## Table of electron affinity, ionisation energy and band gap for films with (110) faces

The table below gives the electron affinity, ionisation energy and band gap of 14 films with (110) faces, which I calculated with PBE in GPAW 26.7.0. All structures used here had first been relaxed with PBEsol.

```
crystal        crystal structure                   film  electron affinity (eV)  ionisation energy (eV)  band gap (eV)
TiC(110)             zinc blende                 10.0 Å                     3.3                    3.58            0.3
ScAlGaN3(110)               I4mm                  6.5 Å                     2.6                    4.11            1.5
PbSnS2(110)               P4/mmm                 11.7 Å                     3.1                    4.11            1.1
TiPdSi(110)         half-Heusler                 10.3 Å                     4.0                    4.14            0.2
Pb3TeSe2(110)             I4/mmm                  9.3 Å                     3.8                    4.31            0.5
SnSe(110)              rock salt                  8.4 Å                     3.8                    4.48            0.7
SiSn(110)            zinc blende        8.5 Å, H-capped                     3.3                    4.58            1.2
AlSb(110)            zinc blende                 19.6 Å                     4.2                    4.82            0.6
AlCuSe2(110)               I-42d                  3.9 Å                     3.0                    5.55            2.6
BN(110)                        –  8 Å, B at the surface                     4.0                    6.41            2.4
Cd2As2O7(110)               C2/m                 16.4 Å                     5.3                    7.05            1.8
LiF(110)               rock salt                 15.6 Å                     1.0                    7.15            6.1
SiO2(110)                 rutile                 11.9 Å                     4.0                    7.84            3.9
GaPO4(110)                C222_1                  5.0 Å                     3.5                    8.14            4.6
```

At the top end of ionisation energy is GaPO4(110) with 8.14 eV. At the bottom end is TiC(110) with 3.58 eV. On the whole, the ionisation energy rises with the band gap, though not for every pair.

ScAlGaN3(110) and AlSb(110) go against this: ScAlGaN3(110) has the larger band gap of the two (1.5 eV against 0.6 eV), yet its ionisation energy is lower (4.11 eV against 4.82 eV). Taking only the 3 crystals that contain oxygen, the mean ionisation energy is 7.68 eV, compared with 4.84 eV for all other entries.